On the density and formation energy of crystals that contain nickel

Collected below are the density and formation energy of 12 crystals that contain nickel, obtained from PBEsol calculations carried out with SIESTA. Strictly speaking, the mean atomic mass is not an outcome of the calculations but a consequence of the composition given by the formula.

| crystal | structure | density (g/cm³) | formation energy (eV/atom) | mean atomic mass (u) |
|---|---|---|---|---|
| NiAg2PtMo4 | Pmm2 | 11.9 | 0.22 | 107 |
| Ni3Sn2BiSb | Cm | 9.5 | -0.09 | 106 |
| Ni2PtRu3 | Pmma | 13.4 | 0.16 | 103 |
| In2Ni | CdI2 type | 8.5 | 0.15 | 96 |
| Ni2CuAgSn4 | P2/m | 8.6 | -0.05 | 95 |
| LaAl2Ni | Cmmm | 5.3 | -0.49 | 63 |
| Ni4SiGe3 | Pm | 7.8 | -0.37 | 60 |
| TaNb2Al7Ni2 | Cm | 6.3 | -0.28 | 56 |
| Ni7RuSi8 | Cm | 6.3 | -0.58 | 46 |
| TiTaAl9Ni | Fmm2 | 4.8 | -0.25 | 44 |
| Mg2Co3Ni3C2 | Pmmm | 6.7 | -0.12 | 43 |
| Co2NiRuSi8 | I4/mmm | 5.2 | -0.47 | 42 |

The highest density in the table, 13.4 g/cm³, belongs to Ni2PtRu3, whereas TiTaAl9Ni has the lowest, 4.8 g/cm³. Where the density is higher, the mean atomic mass is usually higher too. A comparison of Mg2Co3Ni3C2 with LaAl2Ni runs the other way. With 6.7 g/cm³ against 5.3 g/cm³, the density of Mg2Co3Ni3C2 is higher, while its mean atomic mass, 43 u against 63 u, is lower. Why LaAl2Ni is less dense than Mg2Co3Ni3C2 despite its heavier atoms follows from the volumes per atom, 19.9 Å³ and 10.6 Å³. Density equals mean atomic mass over volume per atom, and the greater volume in LaAl2Ni outweighs the greater mass.